The values of formation energy and density of states near the Fermi level in the table come from PBE calculations in Quantum ESPRESSO on 9 crystals that contain copper. The formula alone fixes the mean atomic mass, so the calculations do not affect it.

```
crystal    structure  mean atomic mass (u)  formation energy (eV/atom)  DOS within 0.2 eV of the Fermi level (states/eV per atom)
Cu2IN          P-4m2                  67.0                       0.462                                                       0.71
CuRu            C2/m                  82.3                       0.214                                                       0.85
Ni5Cu3        I4/mmm                  60.5                       0.046                                                       1.27
Co3Ni4Cu        P4mm                  59.4                       0.028                                                       1.22
Cu3Pt          P-6m2                  96.4                      -0.054                                                       0.36
MnAl2Cu       P4/mmm                  43.1                      -0.249                                                       0.40
Al3Ni2Cu2       C2/m                  46.5                      -0.336                                                       0.39
Li4MnCuO4       P2/m                  21.0                      -1.499                                                       0.31
SrCaCu2O4     P4/mmm                  39.8                      -1.740                                                       0.18
```

- Crystals with a higher density of states near the Fermi level mostly have a higher formation energy as well.
- One exception involves Ni5Cu3 and Cu2IN. The density of states near the Fermi level of Ni5Cu3 is higher (1.27 states/eV per atom against 0.71 states/eV per atom), but its formation energy is lower (0.046 eV/atom against 0.462 eV/atom).
- The density of states near the Fermi level reaches its maximum for Ni5Cu3 (1.27 states/eV per atom) and its minimum for SrCaCu2O4 (0.18 states/eV per atom).
- The 3 crystals that contain nickel have a mean density of states near the Fermi level of 0.96 states/eV per atom, the others one of 0.47 states/eV per atom.